## Table of surface energy and mean nearest-neighbour distance for films that contain cadmium

All entries in the table come from PET-OMAD-S calculations in UPET 0.3.1 and give the surface energy and mean nearest-neighbour distance of 11 films that contain cadmium.

| crystal | crystal structure | film | surface energy (J/m²) | mean nearest-neighbour distance (Å) |
|---|---|---|---|---|
| CdTe(110) | zinc blende | 11.6 Å | 0.26 | 2.78 |
| Cd2TeSe(11-20) | P3m1 | 9.1 Å | 0.23 | 2.64 |
| SrZnCdAs2(11-20) | P3m1 | 4.3 Å | 0.59 | 2.62 |
| Be2Cd2HgTe5(11-20) | R3m | 6.4 Å | 0.22 | 2.58 |
| ZnCdSe2(11-20) | R3m | 10.3 Å | 0.32 | 2.46 |
| ZnCd2SeS2(010) | Imm2 | 12.2 Å | 0.43 | 2.39 |
| CdZnS2(11-20) | R3m | 9.8 Å | 0.36 | 2.36 |
| Zn2CdHgS4(11-20) | P3m1 | 9.8 Å | 0.30 | 2.34 |
| BeCdSn2P4(100) | I-4 | 8.5 Å | 0.81 | 2.33 |
| ZnCdO2(110) | P4/mmm | 6.8 Å | 0.48 | 2.16 |
| CdO(110) | zinc blende | 9.1 Å | 0.83 | 2.14 |

The surface energy is usually lower where the mean nearest-neighbour distance is larger. Exceptions exist. One is SrZnCdAs2(11-20), whose mean nearest-neighbour distance of 2.62 Å is larger than the 2.34 Å of Zn2CdHgS4(11-20), while its surface energy of 0.59 J/m² is higher than the 0.30 J/m² of Zn2CdHgS4(11-20). The mean surface energy is 0.24 J/m² among the 3 crystals that contain tellurium and 0.52 J/m² among the rest.